Calculated shear modulus, elastic constant C44, lattice parameter a and density of crystals with the bcc structure

Below are the shear modulus, elastic constant C44, lattice parameter a and density of 9 crystals with the bcc structure, all calculated in UPET 0.3.1 at the PET-MAD-S 1.6 level.

| crystal | shear modulus (GPa) | C44 (GPa) | a (Å) | density (g/cm³) |
|---|---|---|---|---|
| Nb | 7.9 | 2 | 3.32 | 8.47 |
| Na | 3.4 | 6 | 4.22 | 1.01 |
| Bi | 10.9 | 20 | 3.96 | 11.20 |
| Ca | 8.3 | 19 | 4.41 | 1.56 |
| K | 1.3 | 3 | 5.32 | 0.86 |
| Ba | 6.5 | 9 | 5.01 | 3.62 |
| V | 24.8 | 16 | 3.00 | 6.28 |
| Ta | 35.8 | 48 | 3.31 | 16.58 |
| Tl | 3.1 | 5 | 3.94 | 11.11 |

The elastic constant C44 mostly rises with the shear modulus: a higher shear modulus tends to come with a higher elastic constant C44. The trend fails for Nb against Na. With the higher shear modulus (7.9 GPa against 3.4 GPa), Nb has the lower elastic constant C44 (2 GPa against 6 GPa). The shear modulus is highest for Ta, at 35.8 GPa, and lowest for K, at 1.3 GPa.